Calculated density and mean nearest-neighbour distance of crystals of space group P6/mmm

The table holds calculated density and mean nearest-neighbour distance of 13 crystals of space group P6/mmm. Method: AM05. Program: VASP 6.6.1.

```
crystal   density (g/cm³)  mean nearest-neighbour distance (Å)
Hg                 13.284                               3.0709
LaIr3Ge2           13.695                               2.6263
Li5Y                1.578                               2.8881
MnB2                5.736                               1.8977
W                  19.055                               2.5761
In2Ni3Sn            8.700                               2.5950
AlB2                3.189                               1.9454
YZn5                7.069                               2.6336
In2Ni3Sb            8.734                               2.5975
LaGa2               6.676                               2.7445
LaCu5               8.308                               2.5788
NiGe                7.951                               2.4244
YCo5                8.122                               2.4587
```

The mean nearest-neighbour distance varies without clear relation to the density. Hg has the largest mean nearest-neighbour distance in the table, 3.0709 Å. The smallest mean nearest-neighbour distance belongs to MnB2, with 1.8977 Å.